Calculations with LAK in VASP were carried out for 8 crystals with the rock-salt structure. The table gives the resulting minimum direct gap and lattice parameter a.

```
crystal	minimum direct gap (eV)	a (Å)
KI	4.52	7.05
CsCl	5.30	6.96
RbBr	4.81	6.88
SrTe	3.03	6.79
PbS	1.23	6.08
SrS	3.61	6.08
BaO	2.51	5.60
LuN	1.49	4.76
```

The largest lattice parameter a in the table belongs to KI, at 7.05 Å. The smallest belongs to LuN, at 4.76 Å. There is a general tendency for the lattice parameter a to be larger in crystals whose minimum direct gap is larger. BaO and PbS run against this tendency. BaO has the larger minimum direct gap of the two (2.51 eV against 1.23 eV), yet its lattice parameter a is smaller (5.60 Å against 6.08 Å).